## Minimum direct gaps of crystals that contain aluminium

For 8 crystals that contain aluminium, the minimum direct gaps were calculated with LAK using VASP, and the results are given below. Before these calculations, all structures had been relaxed with PBEsol. The column of mean atomic mass is derived from the formula alone and involves no calculation.

| crystal | structure | minimum direct gap (eV) | mean atomic mass (u) |
|---|---|---|---|
| ScAlGa2N4 | R3m | 2.73 | 33 |
| Y2ScAlN4 | R3m | 1.78 | 38 |
| Al3Sb2P | I-4m2 | 1.44 | 59 |
| AlIn2P3 | Imm2 | 2.43 | 58 |
| SrHfAl2O6 | Imm2 | 4.76 | 42 |
| TaAlO4 | P2/c | 4.64 | 45 |
| Al7As2P3N2 | Imm2 | 0.89 | 33 |
| Al4Sb3As | R3m | 1.03 | 69 |

The largest minimum direct gap in the table belongs to SrHfAl2O6, at 4.76 eV, and the smallest to Al7As2P3N2, at 0.89 eV. Sorting the crystals by minimum direct gap reveals no clear pattern in the mean atomic mass.